**Table of density of states near the Fermi level and work function for films with (11-20) faces**

Listed below are 10 films with (11-20) faces with their density of states near the Fermi level and work function. These are calculated values, obtained with PBE in CP2K.

| crystal | crystal structure | film | DOS within 0.2 eV of the Fermi level (states/eV per atom) | work function (eV) |
|---|---|---|---|---|
| Sc2Al(11-20) | – | 7 Å, Sc at the surface | 1.32 | 3.884 |
| BaPtSb(11-20) | P-6m2 | 6.9 Å | 1.00 | 3.349 |
| PtTe(11-20) | R-3m | 4.0 Å | 0.70 | 4.498 |
| Nb3CN2(11-20) | P-6m2 | 7.5 Å | 0.61 | 4.078 |
| TaN(11-20) | WC type | 5.9 Å | 0.58 | 4.454 |
| CoAuAs2(11-20) | P-3m1 | 3.8 Å | 0.53 | 4.566 |
| TiVC2(11-20) | R-3m | 9.0 Å | 0.47 | 4.068 |
| VWN2(11-20) | P-6m2 | 8.5 Å | 0.42 | 4.532 |
| Al3NiCu(11-20) | P3m1 | 8.2 Å | 0.33 | 4.575 |
| Ta2V3B10(11-20) | – | 8 Å, Ta at the surface | 0.25 | 4.601 |

At 4.601 eV, the work function of Ta2V3B10(11-20) is the largest in the table. That of BaPtSb(11-20), at 3.349 eV, is the smallest. The work function and the density of states near the Fermi level tend to move in opposite directions: crystals with a larger work function mostly show a lower density of states near the Fermi level. An exception can be seen in PtTe(11-20), whose work function (4.498 eV) is larger than that of TiVC2(11-20) (4.068 eV), while its density of states near the Fermi level (0.70 states/eV per atom) is higher than that of TiVC2(11-20) (0.47 states/eV per atom).